Here we give the band gap on the k-point mesh and net spin moment per atom for 12 crystals that contain chromium. These are calculated values, obtained with r2SCAN in VASP. All calculations start from structures previously relaxed with PBE+U. Zero stands for any gap under 0.1 eV. Keep in mind that the mean atomic mass is taken from the formula and is not an output of the calculations.

| crystal | gap on the k-point mesh (eV) | net moment per atom (μB) | mean atomic mass (u) |
|---|---|---|---|
| Cr5AgO8 (Pmna) | 0.27 | 1.071 | 35.42 |
| Cs3RbCr2O5 (Cm) | 0.51 | 0.545 | 60.74 |
| LaCr3B4O12 (R32) | 2.48 | 0.450 | 26.51 |
| RbCrTl2O3 (Pnma) | 0.00 | 0.418 | 84.89 |
| Li2CrF5 (C2/c) | 2.61 | 0.375 | 20.11 |
| Cr2InSbO8 (C2/c) | 0.00 | 0.333 | 39.05 |
| RbZnCrF6 (Imma) | 2.50 | 0.333 | 35.20 |
| CsCrSn3O8 (Cm) | 1.15 | 0.231 | 51.46 |
| CrTlCoO4 (Imma) | 0.23 | 0.000 | 54.19 |
| Ca4Cr2O7 (Cmce) | 1.12 | 0.000 | 28.95 |
| CsCrCuF6 (C2/c) | 1.12 | 0.000 | 40.27 |
| RbCrF5 (P1) | 0.76 | 0.000 | 33.21 |

The net spin moment per atom and the band gap on the k-point mesh appear to vary independently here.